Calculated minimum direct gap and electron affinity for films that contain magnesium

Below you will find 10 films that contain magnesium, each with its minimum direct gap and electron affinity as calculated in VASP with HSE06. For the crystal structures, a relaxation with another method, r2SCAN, was done first.

```
crystal            crystal structure    film  minimum direct gap (eV)  electron affinity (eV)
Mg2Si(311)              antifluorite  22.9 Å                    0.457                   3.515
MgPb3S4(10-10)                  R-3m   3.5 Å                    1.061                   3.826
Mg2TaN3(010)                    C2/m  13.9 Å                    1.168                   3.881
MgCdAsCl(11-20)                 P3m1   6.6 Å                    1.471                   4.047
CaMg2Sb2(10-11)                P-3m1  10.6 Å                    1.745                   3.658
MgHg2Te2S(11-20)                P3m1   6.7 Å                    1.841                   4.012
MgZnCd3Te5(11-20)                R3m   9.0 Å                    2.426                   3.474
MgZn2CdS4(010)                    Cm   9.8 Å                    3.555                   3.292
MgSc2GeO6(010)                P2_1/c   5.3 Å                    4.866                   2.497
MgH2(001)                     rutile  13.5 Å                    4.912                   1.664
```

As a rough guide, the crystals whose electron affinity is larger are mostly the ones whose minimum direct gap is smaller. Compare MgHg2Te2S(11-20) with Mg2Si(311): the electron affinity is 4.012 eV for MgHg2Te2S(11-20) and 3.515 eV for Mg2Si(311), so MgHg2Te2S(11-20) has the larger electron affinity. Even so, its minimum direct gap of 1.841 eV is larger than the 0.457 eV of Mg2Si(311).